This section turns to 8 crystals of space group R-3m, whose degree of spin polarisation near the Fermi level and Fermi velocity were computed with PBEsol as implemented in FLEUR and are listed in the table that follows. The crystal structures used in these calculations had previously been relaxed with PBE. It should be kept in mind that the mean atomic mass is determined by the formula and is not an outcome of the calculations.

| crystal | degree of spin polarisation (%) | mean Fermi velocity (×10⁵ m/s) | mean atomic mass (u) |
|---|---|---|---|
| Co2RhIr | 17 | 3.400 | 103 |
| CoPd | 75 | 3.400 | 83 |
| MnZn3 | 18 | 4.104 | 63 |
| Mn2BrN | 0 | 2.561 | 51 |
| Mn2NCl | 4 | 2.532 | 40 |
| VMnN2 | 11 | 3.534 | 33 |
| Mn2HN | 16 | 2.974 | 31 |
| MgCoO2 | 100 | 1.268 | 29 |

In this table, the Fermi velocity and the degree of spin polarisation near the Fermi level do not appear to be related in any clear way. For the 5 crystals that contain manganese, the degree of spin polarisation near the Fermi level averages 10 %, whereas for the remaining crystals it averages 64 %.